I calculated the ionisation energy and minimum direct gap of 11 films that contain germanium with HSE06@PBE, running GPAW, and set out the values in the table below. The crystal structures used here had previously been relaxed with r2SCAN.

```
crystal         crystal structure             film  ionisation energy (eV)  minimum direct gap (eV)
GeO2(100)                  rutile           11.1 Å                    9.73                     3.91
GeSnO4(001)                I4_1/a            8.0 Å                    9.21                     3.06
Ge2SnO6(001)                 C2/c           10.6 Å                    8.58                     2.99
ZrGeO4(010)                  Cmmm           10.0 Å                    8.11                     2.68
CdGeO3(11-20)                R-3c            5.3 Å                    7.42                     2.73
Ge2SiN4(010)               P2_1/m            6.0 Å                    7.00                     2.67
MgGeN2(11-20)                 R3m            8.0 Å                    5.83                     1.88
CdGeP2(110)                 I-42d            6.1 Å                    5.83                     1.27
Si4GeSn(11-20)               P3m1  6.1 Å, H-capped                    5.16                     2.08
SiGe(11-20)              wurtzite  7.8 Å, H-capped                    5.10                     2.84
SiGe2Sn(110)                I-42d  8.4 Å, H-capped                    4.83                     1.72
```

I find that minimum direct gap and ionisation energy tend to rise together: where the minimum direct gap is larger, the ionisation energy is usually higher as well. A counterexample: SiGe(11-20) (minimum direct gap 2.84 eV, ionisation energy 5.10 eV) and Ge2SiN4(010) (minimum direct gap 2.67 eV, ionisation energy 7.00 eV). The minimum direct gap of SiGe(11-20) is larger, yet its ionisation energy is lower. No crystal in the table exceeds GeO2(100) in ionisation energy (9.73 eV), and none falls below SiGe2Sn(110) (4.83 eV).